The maximum zone-centre phonon frequency without LO shift and mean nearest-neighbour distance shown here for 10 crystals that contain lead were obtained by calculation, with SevenNet-0 as the method and SevenNet as the program.

| crystal | max. phonon at Γ, no LO shift (cm⁻¹) | mean nearest-neighbour distance (Å) |
|---|---|---|
| ZrNbPb2O6 (R3m) | 670.8 | 2.14 |
| CuPbOF (P4/nmm) | 273.9 | 2.34 |
| RePbF6 (R-3m) | 588.4 | 2.07 |
| SrTi2PbO6 (I-42m) | 774.0 | 2.12 |
| Ba4ZrHfPb2O12 (P4/mmm) | 717.9 | 2.30 |
| NiPdPb (P4/nmm) | 180.6 | 2.71 |
| GePb4C3 (Cm) | 1397.9 | 2.12 |
| BaCa2PbO (P4/mmm) | 260.5 | 2.77 |
| Hf2SiPbO8 (P3m1) | 1024.2 | 1.82 |
| ScTaPb2O6 (Amm2) | 721.8 | 2.06 |

The highest maximum zone-centre phonon frequency without LO shift in the table belongs to GePb4C3, at 1397.9 cm⁻¹, and the lowest to NiPdPb, at 180.6 cm⁻¹. As a rule, though not a strict one, the crystals with a larger mean nearest-neighbour distance are those with a lower maximum zone-centre phonon frequency without LO shift.

GePb4C3 does not fit this tendency: its mean nearest-neighbour distance is larger than that of ScTaPb2O6 (2.12 Å against 2.06 Å), yet its maximum zone-centre phonon frequency without LO shift is higher (1397.9 cm⁻¹ against 721.8 cm⁻¹). By mean nearest-neighbour distance alone, ZrNbPb2O6 (2.14 Å) and GePb4C3 (2.12 Å) are hard to tell apart. Their maximum zone-centre phonon frequencies without LO shift, 670.8 cm⁻¹ and 1397.9 cm⁻¹, are clearly different.